Calculations with PW91 in SIESTA gave the mean nearest-neighbour distance, density of states near the Fermi level, surface energy and work function of the 8 films with (010) faces in this table.

```
crystal       crystal structure    film  mean nearest-neighbour distance (Å)  DOS within 0.2 eV of the Fermi level (states/eV per atom)  surface energy (J/m²)  work function (eV)
AlMo3(010)                 Immm   4.4 Å                               2.6211                                                       1.17                    2.4                 4.5
V3Ga(010)                  Cmmm   8.3 Å                               2.5420                                                       1.00                    1.8                 4.2
TiPdSi2(010)             Pmn2_1  11.8 Å                               2.5205                                                       0.63                    0.8                 4.6
RuWO4(010)                 Cmmm   6.8 Å                               1.9593                                                       0.62                    1.1                 5.3
YPt(010)                   Pnma   6.7 Å                               2.8513                                                       0.56                    1.4                 3.2
NiIrGe2(010)             P2_1/m   5.4 Å                               2.4177                                                       0.53                    1.6                 4.5
PtIrSi2(010)             P2_1/m   7.1 Å                               2.3772                                                       0.46                    2.0                 4.7
CoAuSi2(010)             Pmn2_1  11.0 Å                               2.3559                                                       0.38                    1.2                 4.6
```

At 5.3 eV, the work function of RuWO4(010) is the largest. At 3.2 eV, that of YPt(010) is the smallest. Where the mean nearest-neighbour distance is larger, the work function tends to be smaller. AlMo3(010) and V3Ga(010) go against it. Although the mean nearest-neighbour distance of AlMo3(010) (2.6211 Å) is larger than that of V3Ga(010) (2.5420 Å), its work function (4.5 eV) is larger than the 4.2 eV of V3Ga(010).